The table below lists the ionisation energy, surface energy, minimum direct gap and electron affinity of 12 films that contain selenium, all calculated with LDA in CP2K.

| crystal | crystal structure | film | ionisation energy (eV) | surface energy (J/m²) | minimum direct gap (eV) | electron affinity (eV) |
|---|---|---|---|---|---|---|
| SnSe(110) | rock salt | 8.4 Å | 4.7 | 0.39 | 0.64 | 4.18 |
| Ge2SnTe2Se(11-20) | P3m1 | 4.2 Å | 4.8 | 0.34 | 0.77 | 4.18 |
| Pb3SeS2(11-20) | P-3m1 | 8.4 Å | 4.8 | 0.45 | 1.10 | 3.74 |
| GaAgSe2(110) | I-42d | 6.3 Å | 5.8 | 0.44 | 1.28 | 4.55 |
| Cd2SeS(110) | P4/mmm | 5.5 Å | 5.4 | 0.38 | 1.47 | 4.91 |
| ZnCdSe2(010) | Pmc2_1 | 7.2 Å | 5.7 | 0.42 | 1.58 | 4.09 |
| ZnCd4Se2S3(100) | Imm2 | 6.2 Å | 5.9 | 0.52 | 1.70 | 4.20 |
| ZnHgSe2(11-20) | R3m | 4.1 Å | 5.6 | 0.31 | 1.74 | 3.90 |
| YAgSe2(11-20) | P3m1 | 4.1 Å | 5.6 | 0.57 | 1.84 | 3.93 |
| InAgSe2(110) | I-42d | 4.3 Å | 5.9 | 0.39 | 1.88 | 4.19 |
| MgZnSeS(11-20) | P3m1 | 6.1 Å | 6.1 | 0.52 | 2.61 | 3.53 |
| Zn2SeS(11-20) | R3m | 3.9 Å | 5.9 | 0.48 | 2.71 | 3.22 |

In most cases, a crystal whose ionisation energy is higher also has a larger minimum direct gap. Compare GaAgSe2(110) with ZnHgSe2(11-20). Although GaAgSe2(110) has the higher ionisation energy of the two (5.8 eV and 5.6 eV), its minimum direct gap of 1.28 eV is smaller than the 1.74 eV of ZnHgSe2(11-20).

The same thing happens with ZnCd4Se2S3(100) and YAgSe2(11-20). Although ZnCd4Se2S3(100) has a higher ionisation energy than YAgSe2(11-20) (5.9 eV versus 5.6 eV), its minimum direct gap is smaller (1.70 eV versus 1.84 eV). The largest minimum direct gap in this table is that of Zn2SeS(11-20), 2.71 eV, while the smallest is that of SnSe(110), 0.64 eV. If we pick out the 5 crystals that contain zinc, their average minimum direct gap is 2.07 eV. For the others, it is 1.28 eV.